### Computed distance to the site's neighbours, change in volume per atom and maximum atomic spin moment for gadolinium-doped crystals

This table brings together 6 gadolinium-doped crystals and their distance to the site's neighbours, change in volume per atom and maximum atomic spin moment. The numbers come from HSE06 calculations run in the unnamed plane-wave code.

| crystal | crystal structure | defect | mean distance to neighbours (Å) | change in volume (%) | max. spin moment of an atom (μB) |
|---|---|---|---|---|---|
| TiO2 | I4_1/amd | Gd-doped, cell of 30 atoms | 2.2235 | 5.7 | 6.90 |
| Bi2SeO2 | I4/mmm | Gd-doped, cell of 25 atoms | 2.3263 | -0.1 | 6.95 |
| LaCO | C2/m | Gd-doped, cell of 24 atoms | 2.3357 | -1.8 | 6.94 |
| MoP | WC type | Gd-doped, cell of 36 atoms | 2.5937 | 2.8 | 7.03 |
| Rh | fcc | Gd-doped, cell of 27 atoms | 2.7276 | 2.9 | 7.03 |
| BaLaAlS4 | P2_1/m | Gd-doped, cell of 28 atoms | 2.8408 | -0.6 | 7.03 |

The 3 crystals that contain oxygen have a mean maximum atomic spin moment of 6.93 μB. The others average 7.03 μB. A larger maximum atomic spin moment mostly goes with a larger distance to the site's neighbours here, although the trend is not strict. Gd-doped Bi2SeO2 goes against this: its maximum atomic spin moment is larger than that of Gd-doped LaCO (6.95 μB against 6.94 μB), yet its distance to the site's neighbours is smaller (2.3263 Å against 2.3357 Å).